Using UPET 0.3.1 with PET-MAD-S 1.6, we computed the surface energy and mean nearest-neighbour distance of 14 films with (10-10) faces that contain arsenic, and the table reports the results.

| crystal | crystal structure | film | surface energy (J/m²) | mean nearest-neighbour distance (Å) |
|---|---|---|---|---|
| NbMoAs2(10-10) | P-3m1 | 5.8 Å | 1.2 | 2.5877 |
| Pd2As(10-10) | P-62m | 5.8 Å | 1.0 | 2.4902 |
| AlAs(10-10) | wurtzite | 10.4 Å | 0.8 | 2.4144 |
| PtAs(10-10) | NiAs type | 13.4 Å | 0.7 | 2.5835 |
| In6SbAs2P3(10-10) | P31m | 6.5 Å | 0.6 | 2.5663 |
| GaAs(10-10) | wurtzite | 10.6 Å | 0.6 | 2.4187 |
| Ga6SbAs5(10-10) | P31m | 18.2 Å | 0.6 | 2.4585 |
| Ga6Sb3AsP2(10-10) | P31m | 6.2 Å | 0.5 | 2.4225 |
| Ga3As2P(10-10) | P6_3mc | 3.4 Å | 0.5 | 2.3517 |
| InAs(10-10) | wurtzite | 11.2 Å | 0.5 | 2.6093 |
| KSnAs(10-10) | P6_3mc | 3.6 Å | 0.5 | 2.8042 |
| Zn6As3BrCl2(10-10) | P31m | 6.2 Å | 0.3 | 2.3619 |
| K2HgAs(10-10) | P6_3/mmc | 4.5 Å | 0.2 | 2.9432 |
| B6As2PN3(10-10) | P31m | 4.5 Å | −0.2 | 1.6107 |

Within this table, the mean nearest-neighbour distance and the surface energy show no clear relation. Although the mean nearest-neighbour distance of NbMoAs2(10-10) (2.5877 Å) is close to that of InAs(10-10) (2.6093 Å), their surface energies differ clearly, at 1.2 J/m² and 0.5 J/m².